Here is what I got for 6 films that contain strontium. The table lists their surface energy and work function, all calculated with PBE in GPAW.

| crystal | crystal structure | film | surface energy (J/m²) | work function (eV) |
|---|---|---|---|---|
| K2Ba3Sr3(11-20) | R3m | 7.1 Å | 0.2 | 2.4 |
| Sr2Si(010) | Pnma | 5.2 Å | 0.4 | 2.2 |
| BaSrBi(010) | Imm2 | 8.0 Å | 0.4 | 2.7 |
| SrCu2Sb2(100) | P4/nmm | 9.2 Å | 0.6 | 4.0 |
| SrAg2Si2(100) | I4/mmm | 8.8 Å | 0.9 | 3.8 |
| SrRh2Ge2(101) | I4/mmm | 11.8 Å | 1.2 | 4.3 |

SrRh2Ge2(101) has the largest work function in the table at 4.3 eV, and Sr2Si(010) has the smallest work function at 2.2 eV. In general, the surface energy and the work function go up together here. Where the surface energy is higher, the work function tends to be larger too. One case that doesn't fit is Sr2Si(010) compared with K2Ba3Sr3(11-20). The surface energy of Sr2Si(010) is 0.4 J/m² and that of K2Ba3Sr3(11-20) is 0.2 J/m², but the work function of Sr2Si(010) (2.2 eV) is smaller than the 2.4 eV of K2Ba3Sr3(11-20).